## Crystals of two elements: degree of spin polarisation near the Fermi level and density of states near the Fermi level

Calculated with RPBE in GPAW, the degree of spin polarisation near the Fermi level and density of states near the Fermi level of 13 crystals of two elements are listed here. Relaxation of the structures was done earlier, with PBE. The mean atomic mass column follows directly from each formula.

```
crystal   structure  degree of spin polarisation (%)  mean atomic mass (u)  DOS within 0.2 eV of the Fermi level (states/eV per atom)
V3Ga          Pm-3n                                3                 55.64                                                       1.84
MnSb      NiAs type                                3                 88.35                                                       0.58
MnNi3    Cu3Au type                                6                 57.75                                                       1.00
NiRu           P3m1                               11                 79.88                                                       1.52
Mg7V          Fm-3m                               12                 27.63                                                       0.74
MnSb4          C2/m                               21                108.40                                                       0.52
FeGe           C2/m                               24                 64.24                                                       0.64
CoRh        WC type                               26                 80.92                                                       1.09
CuRh      CsCl type                               36                 83.23                                                       1.27
Co2Cu          C2/m                               61                 60.47                                                       0.84
Co3Cu         P-6m2                               68                 60.09                                                       1.02
Co5Cu         P-3m1                               69                 59.70                                                       1.03
Co3Pd         P-6m2                               70                 70.80                                                       1.01
```

With density of states near the Fermi level 1.00 states/eV per atom for MnNi3 and 1.01 states/eV per atom for Co3Pd, the two are close, yet their degrees of spin polarisation near the Fermi level differ clearly: 6 % against 70 %. In these data, degree of spin polarisation near the Fermi level does not follow density of states near the Fermi level in any clear way. Mean degree of spin polarisation near the Fermi level: 59 % for the 5 crystals that contain cobalt, 14 % for the others.